Crystals of space group I4/mmm: elastic constants C44

We calculated the elastic constants C44 of 10 crystals of space group I4/mmm. The method was PBEsol, and the program was the unnamed code. The mean atomic mass is given for reference. It is obtained from the formula, not from the calculations.

| crystal | C44 (GPa) | mean atomic mass (u) |
|---|---|---|
| ZrPt8 | 121.7 | 183.5 |
| AlCd2Cu5 | 83.8 | 71.2 |
| V8Au | 68.8 | 67.2 |
| AlAg2 | 64.4 | 80.9 |
| NiAgSn | 48.1 | 95.1 |
| LiHf2 | 44.3 | 121.3 |
| LaMg2Zn2 | 33.1 | 63.7 |
| La2Sb | 25.6 | 133.2 |
| V4W3 | 20.6 | 107.9 |
| BaMg4 | 15.6 | 46.9 |

Within this set, the elastic constant C44 does not follow the mean atomic mass in any evident way. Of all crystals listed, ZrPt8 has the highest elastic constant C44 (121.7 GPa). BaMg4 has the lowest elastic constant C44 (15.6 GPa).